## Density, elastic constant C12 and Young's modulus for a set of crystals of three elements

For 11 crystals of three elements, the table gives density, elastic constant C12 and Young's modulus as calculated with MACE-MPA-0+D3(BJ) in MACE.

```
crystal    structure  density (g/cm³)  C12 (GPa)  Young's modulus (GPa)
Hg4Te3Se         R3m              7.7      32.03                   33.6
Hf2Se3S        P-3m1              7.4      18.70                   68.8
BiSbSe3          R3m              6.9      27.46                   42.4
GaIn5N6         P3m1              6.7      93.12                  142.1
B6Sb5N          P31m              6.1      82.10                  123.6
Ga6As5N         P3m1              5.3      65.31                   75.4
Ga3In5Se8       P3m1              5.2      27.40                   41.8
MoSnS4         P-6m2              4.9      53.75                   75.8
GaInS2          P3m1              4.3      26.76                   47.8
Zr5SeS9         P3m1              4.1      30.53                   60.0
Li8SnO6       P6_3cm              3.0      61.98                  114.1
```

No clear link between Young's modulus and density appears in these data. The density ranges from 3.0 g/cm³ for Li8SnO6 to 7.7 g/cm³ for Hg4Te3Se.